The table lists band gaps for 7 crystals of space group P-43m that contain sulfur, calculated with GLLB-SC in GPAW 26.7.0. Structures: relaxed with PBEsol prior to the calculations reported here. Mean atomic mass: obtained from the formula, not computed.

| crystal | mean atomic mass (u) | band gap (eV) |
|---|---|---|
| Be4SeS3 | 26.4 | 4.263 |
| Zn4SeS3 | 54.6 | 3.281 |
| TaCu3S4 | 62.5 | 3.159 |
| Zn4Se3S | 66.3 | 2.625 |
| Cd4SeS3 | 78.1 | 2.080 |
| Zn4Te3S | 84.5 | 1.905 |
| Cd4Se3S | 89.8 | 1.629 |

For every pair of crystals, the order in band gap is opposite to the order in mean atomic mass. The largest band gap in the table belongs to Be4SeS3 (4.263 eV), the smallest band gap to Cd4Se3S (1.629 eV).